Crystals of 5 elements and their mean nearest-neighbour distance, formation energy and band gap

The table below holds 16 crystals of 5 elements. Its columns give the mean nearest-neighbour distance, formation energy and band gap. The values come from calculations with r2SCAN+SOC in the unnamed code.

| crystal | structure | mean nearest-neighbour distance (Å) | formation energy (eV/atom) | band gap (eV) |
|---|---|---|---|---|
| Li2ZnSiSe2S2 | C2 | 2.2705 | -1.0650 | 2.69 |
| CaCu2SiSeS3 | Cm | 2.2642 | -0.9675 | 1.83 |
| Sr4Sn2BiSbP4 | I4mm | 2.6763 | -0.8389 | 0.00 |
| BeCu2SiSeS3 | Cm | 2.1938 | -0.6549 | 1.59 |
| ZnCu2SiSeS3 | Cm | 2.2275 | -0.6360 | 1.44 |
| MgCuAgSiSe4 | I-4 | 2.3930 | -0.6150 | 1.10 |
| ZnCu2SiSe2S2 | C2 | 2.2484 | -0.5838 | 1.22 |
| Ti2V2Si4As3P | I4mm | 2.5294 | -0.5615 | 0.00 |
| Nb2V2Si4As3P | I4mm | 2.5470 | -0.5505 | 0.00 |
| ZnAg2SiSe2S2 | C2 | 2.3036 | -0.5152 | 1.23 |
| Ta2V2Si4As3P | I4mm | 2.5445 | -0.5011 | 0.00 |
| ZnCu2PbSe2S2 | Fmm2 | 2.3702 | -0.4294 | 0.00 |
| ZnAu2SiSe2S2 | C2 | 2.2885 | -0.3537 | 0.91 |
| LiCuHgPbTe4 | I-4 | 2.6660 | -0.3385 | 0.00 |
| Cd2SiGeAs2P2 | C2 | 2.3778 | -0.2003 | 1.16 |
| MgZnSi2Sb2As2 | C2 | 2.4804 | -0.1688 | 0.64 |

The mean nearest-neighbour distance and the band gap tend to move in opposite directions. A larger mean nearest-neighbour distance mostly comes with a smaller band gap. One exception is Li2ZnSiSe2S2 against ZnCu2SiSeS3. Li2ZnSiSe2S2 has the larger mean nearest-neighbour distance (2.2705 Å against 2.2275 Å). Yet its band gap is larger: 2.69 eV against 1.44 eV. For ZnCu2PbSe2S2 and Cd2SiGeAs2P2, the mean nearest-neighbour distance nearly matches, at 2.3702 Å and 2.3778 Å. The band gap clearly does not, at 0.00 eV and 1.16 eV.